The table reports formation energy, density and mean nearest-neighbour distance for 12 crystals of three elements. These values were not measured but calculated, with PET-OMAD-S in UPET 0.3.1. No calculation is required for the mean atomic mass, which is determined by the formula.

```
crystal   structure  formation energy (eV/atom)  density (g/cm³)  mean atomic mass (u)  mean nearest-neighbour distance (Å)
ZnPbTe2      I4/mcm                       -0.27            8.048                131.94                               2.8540
HfTaMo2      P4/mmm                       -0.07           13.457                137.84                               2.7840
HfGaPd2     Heusler                       -0.75           12.017                115.26                               2.7453
InPd2Sb      Pmn2_1                       -0.49            9.847                112.36                               2.6736
TiVGe4         F222                       -0.38            7.251                 64.89                               2.5793
Si8GeSn3         Cm                        0.11            3.862                 54.45                               2.4210
NbAg3S4       P-43m                       -0.47            4.284                 68.09                               2.3954
Y2GaN3        P-3m1                       -1.24            6.356                 48.26                               2.3049
Zr2NbN3       P-3m1                       -1.71            7.748                 52.90                               2.2372
NbVC2        P4/mmm                       -0.50            6.962                 41.97                               2.1517
HfPbH6         C2/m                        0.03            9.467                 48.97                               2.0341
B2SbN         P-4m2                        0.52            5.603                 39.35                               1.8580
```

The mean nearest-neighbour distance is largest for ZnPbTe2 (2.8540 Å) and smallest for B2SbN (1.8580 Å). A broad positive relation between mean atomic mass and mean nearest-neighbour distance is seen: the crystals with a higher mean atomic mass mostly show a larger mean nearest-neighbour distance. An exception to this tendency is provided by HfTaMo2 and ZnPbTe2: HfTaMo2 has the higher mean atomic mass of the two (137.84 u against 131.94 u), yet its mean nearest-neighbour distance (2.7840 Å) is smaller than that of ZnPbTe2 (2.8540 Å).